MACE-MPA-0 calculations in MACE gave the Young's modulus and Debye temperature listed here for 11 crystals of space group P-1.

```
crystal       Young's modulus (GPa)  elastic Debye temperature (K)
Ba2NaCu2AgO4                     36                          200.4
Al2AgAu                          85                          248.2
ZrHfCoP                         172                          353.0
MgWH2O5                          72                          366.6
In2AsO5                         104                          367.0
Sr5Sb3O12                       146                          431.7
SrCaMg2O8                       104                          485.3
HfSi2GeO8                       360                          743.0
Si2GeSnO8                       362                          804.3
ZrSi2GeO8                       336                          804.7
TiSi2GeO8                       387                          919.1
```

At the extremes of Debye temperature stand TiSi2GeO8 with 919.1 K and Ba2NaCu2AgO4 with 200.4 K. Broadly, Young's modulus and Debye temperature rise together, so a higher Young's modulus usually means a higher Debye temperature.

ZrHfCoP goes against this: its Young's modulus is higher than that of SrCaMg2O8 (172 GPa against 104 GPa), yet its Debye temperature is lower (353.0 K against 485.3 K). The Debye temperature drops steadily down the group: TiSi2GeO8 919.1 K, ZrSi2GeO8 804.7 K, HfSi2GeO8 743.0 K. The 4 crystals that contain germanium have a mean Debye temperature of 817.8 K, the others one of 350.3 K. Not all of these crystals need be makeable: such calculations do not show this, and some exist only on paper.